This table covers work function and density of states near the Fermi level for 7 films with (001) faces. The numbers come from calculations. They were run in SIESTA with BLYP. The structures came from an earlier relaxation. That relaxation used r2SCAN.

| crystal | crystal structure | film | work function (eV) | DOS within 0.2 eV of the Fermi level (states/eV per atom) |
|---|---|---|---|---|
| NiSi(001) | P2_13 | 11.2 Å | 4.194 | 0.34 |
| Rh2WO6(001) | P4_2/mnm | 18.0 Å | 4.058 | 0.39 |
| V3Cu2(001) | I4/mmm | 20.6 Å | 3.892 | 0.90 |
| Ti2N(001) | rutile | 7.5 Å | 2.260 | 1.05 |
| Sr2AlO4(001) | I4/mmm | 12.4 Å | 3.456 | 1.08 |
| RhRu2(001) | C2/m | 18.4 Å | 4.399 | 1.12 |
| ScC(001) | rock salt | 4.6 Å | 3.982 | 1.25 |

The density of states near the Fermi level and the work function show no clear relation in this table. ScC(001) has the highest density of states near the Fermi level in the table, at 1.25 states/eV per atom. NiSi(001) has the lowest, at 0.34 states/eV per atom.